Calculated densities of states near the Fermi level of crystals of space group Pmmm that contain silicon

Calculations with PBE in FLEUR have now been completed for 8 crystals of space group Pmmm that contain silicon, and the table presents the resulting densities of states near the Fermi level. The mean atomic mass is given by the composition and is therefore independent of the calculations reported here.

```
crystal	DOS within 0.2 eV of the Fermi level (states/eV per atom)	mean atomic mass (u)
Ti3NbSi4	0.617	43.6
Ti2SiGe	0.605	49.1
ZrVSi2	0.751	49.6
V2SiGe	0.735	50.6
Zr2SiGe	0.402	70.8
Ta3NbSi4	0.589	93.5
Ta2ZnSi	0.458	113.8
Hf2SiGe	0.452	114.4
```

A higher density of states near the Fermi level is, for the most part, accompanied by a lower mean atomic mass. The comparison of ZrVSi2 with Ti3NbSi4 runs against this tendency. Although the density of states near the Fermi level of ZrVSi2 is higher, at 0.751 states/eV per atom compared with 0.617 states/eV per atom, its mean atomic mass of 49.6 u is higher than the 43.6 u of Ti3NbSi4. In the series Ti2SiGe 0.605 states/eV per atom, Zr2SiGe 0.402 states/eV per atom, Hf2SiGe 0.452 states/eV per atom, only one element changes, moving down a single group of the periodic table, yet the density of states near the Fermi level does not change in one direction throughout.